# Calculated volume per atom and density of states near the Fermi level of crystals of three elements

Calculations with r2SCAN in the unnamed plane-wave code gave the volume per atom and density of states near the Fermi level shown here. The set covers 15 crystals of three elements. The column of mean atomic mass needs no calculation. The formula fixes it.

```
crystal,structure,volume per atom (Å³),DOS within 0.2 eV of the Fermi level (states/eV per atom),mean atomic mass (u)
Ti2CrB2,P4/mbm,10.621,0.5,33.87
NaMoO2,R-3m,10.273,0.3,37.73
V2Ni2N,P4/mmm,10.894,1.0,46.66
NbRuN2,P-6m2,10.508,1.0,55.50
Mo2AlN,P6_3/mmc,12.714,0.7,58.22
Co3Ni4Cu3,P3m1,10.834,0.7,60.22
V3Fe3Sn2,P-6m2,14.728,0.7,69.72
Ti2TaGe6,C222,15.824,0.3,79.16
SiGe3Sn2,P3m1,26.159,0.0,80.57
ZrHf3C4,Cmmm,12.636,0.1,84.34
RuWN,I-4m2,11.762,0.7,99.64
ZrTaCu2,P-6m2,16.163,0.6,99.82
TaPd3Rh5,Imm2,14.412,1.0,112.75
Hf2AgSb3,P-4m2,22.794,0.4,138.36
InAu6Sn,Fm-3m,18.706,0.3,176.92
```

In most cases, where the mean atomic mass is higher, the volume per atom is larger. RuWN goes against this. Its mean atomic mass is higher than that of V3Fe3Sn2 (99.64 u against 69.72 u). Yet its volume per atom is smaller (11.762 Å³ against 14.728 Å³). TaPd3Rh5 and SiGe3Sn2 are another exception. TaPd3Rh5 has the higher mean atomic mass, 112.75 u against 80.57 u. Yet its volume per atom is smaller, 14.412 Å³ against 26.159 Å³. Group 1: the 3 crystals that contain tin, mean volume per atom 19.864 Å³. Group 2: all others, mean volume per atom 13.286 Å³. The mean atomic mass hardly separates Ti2TaGe6 (79.16 u) from SiGe3Sn2 (80.57 u). The volume per atom does, at 15.824 Å³ and 26.159 Å³. The volume per atom is largest for SiGe3Sn2 and smallest for NaMoO2. The two values are 26.159 Å³ and 10.273 Å³.